**Table of density of states near the Fermi level, mean nearest-neighbour distance, degree of spin polarisation near the Fermi level and density for crystals that contain manganese**

I have now computed density of states near the Fermi level, mean nearest-neighbour distance, degree of spin polarisation near the Fermi level and density for 9 crystals that contain manganese with PBEsol, running VASP, and the results are collected in the following table.

| crystal | structure | DOS within 0.2 eV of the Fermi level (states/eV per atom) | mean nearest-neighbour distance (Å) | degree of spin polarisation (%) | density (g/cm³) |
|---|---|---|---|---|---|
| VMn2FeO6 | P4/mmm | 0.29 | 1.967 | 58.2 | 5.13 |
| Mn3NiN | P4/mmm | 0.90 | 2.004 | 52.7 | 7.74 |
| Mn3NiAs | P4/mmm | 0.80 | 2.355 | 50.1 | 5.91 |
| Mn2GaCo4Ge | R-3m | 0.41 | 2.428 | 88.3 | 9.03 |
| MnHg2Sn2 | Fmmm | 0.38 | 2.613 | 51.2 | 10.32 |
| LuMn2 | cubic Laves | 1.35 | 2.621 | 33.5 | 10.99 |
| MnCo2Pd5 | Cmmm | 0.96 | 2.664 | 57.5 | 10.82 |
| MnCoPd6 | P4/mmm | 1.17 | 2.689 | 42.3 | 11.14 |
| Li3LaMn2 | P6/mmm | 0.93 | 2.742 | 37.5 | 3.99 |

As far as I can see, the degree of spin polarisation near the Fermi level tends to run against the density of states near the Fermi level: where the density of states near the Fermi level is higher, the degree of spin polarisation near the Fermi level is usually lower. I note an exception in MnCo2Pd5 compared with Mn3NiAs: its density of states near the Fermi level is higher (0.96 states/eV per atom versus 0.80 states/eV per atom), while its degree of spin polarisation near the Fermi level is higher (57.5 % versus 50.1 %). Among these results, LuMn2 has the lowest degree of spin polarisation near the Fermi level (33.5 %) and Mn2GaCo4Ge the highest degree of spin polarisation near the Fermi level (88.3 %). The 3 crystals that contain cobalt have a mean degree of spin polarisation near the Fermi level of 62.7 %, while the others average 47.2 %.